**Calculated density, Debye temperature and bulk modulus of crystals of space group P4/mmm**

Below are 18 crystals of space group P4/mmm with their density, Debye temperature and bulk modulus. Each value was computed in CP2K at the PBE level.

| crystal | density (g/cm³) | elastic Debye temperature (K) | bulk modulus (GPa) |
|---|---|---|---|
| AuPt | 19.5 | 177 | 195 |
| In2TeSe | 6.3 | 195 | 45 |
| Pd2SiGe | 8.5 | 218 | 133 |
| Na2BrCl | 2.6 | 251 | 21 |
| Re3W | 20.3 | 339 | 351 |
| ZrZn2In | 7.5 | 341 | 90 |
| Ge4Se3S | 5.2 | 342 | 59 |
| PdW | 15.7 | 354 | 256 |
| Rb2Zr2O5 | 4.6 | 381 | 83 |
| BaZrSeO2 | 5.6 | 396 | 98 |
| ZrTiPb2O6 | 7.9 | 455 | 163 |
| Al2NiCu | 5.7 | 465 | 137 |
| CoRuSi2 | 7.6 | 467 | 229 |
| Al2NiRh | 6.9 | 480 | 173 |
| FeRu | 10.6 | 570 | 292 |
| ScInN2 | 6.3 | 596 | 177 |
| TaNbCN | 11.4 | 598 | 319 |
| ZrTiN2 | 6.3 | 759 | 258 |

In most cases, where the density is higher, the bulk modulus is higher. The trend fails for Pd2SiGe against ZrTiN2. Density: 8.5 g/cm³ and 6.3 g/cm³. Bulk modulus: 133 GPa and 258 GPa. The bulk modulus of Pd2SiGe is lower despite the higher density. Top of the range in bulk modulus: Re3W, 351 GPa. Bottom: Na2BrCl, 21 GPa.